The density, lattice parameter a and band gap of 9 crystals of space group R-3m that contain selenium were computed at the SCAN level with VASP. The table below gives the results. The mean atomic mass in the table was not a calculated result but followed from the formula.

| crystal | density (g/cm³) | a (Å) | mean atomic mass (u) | band gap (eV) |
|---|---|---|---|---|
| Sc2PSe | 4.237 | 3.785 | 50.0 | 0.000 |
| Sc2GeSe | 4.820 | 3.864 | 60.4 | 0.000 |
| Sc2TeSe | 5.387 | 3.999 | 74.1 | 0.000 |
| Sc2SeS | 4.384 | 3.762 | 50.2 | 0.000 |
| Sn2TeSe | 6.270 | 4.368 | 111.0 | 0.000 |
| Ge2TeSe | 6.058 | 4.089 | 88.0 | 0.248 |
| Pb8TeSeS6 | 7.755 | 4.268 | 128.5 | 0.621 |
| ScAuSe2 | 6.389 | 3.969 | 100.0 | 0.977 |
| RbBiSe2 | 5.844 | 4.310 | 113.1 | 1.256 |

A higher mean atomic mass tended to go with a larger lattice parameter a. Against this, Pb8TeSeS6 had a higher mean atomic mass than Sn2TeSe (128.5 u and 111.0 u), while its lattice parameter a was smaller (4.268 Å and 4.368 Å). Of all entries, Sn2TeSe gave the largest lattice parameter a (4.368 Å) and Sc2SeS the smallest (3.762 Å). The 5 crystals that contain scandium had a mean lattice parameter a of 3.876 Å. The others had a mean of 4.259 Å.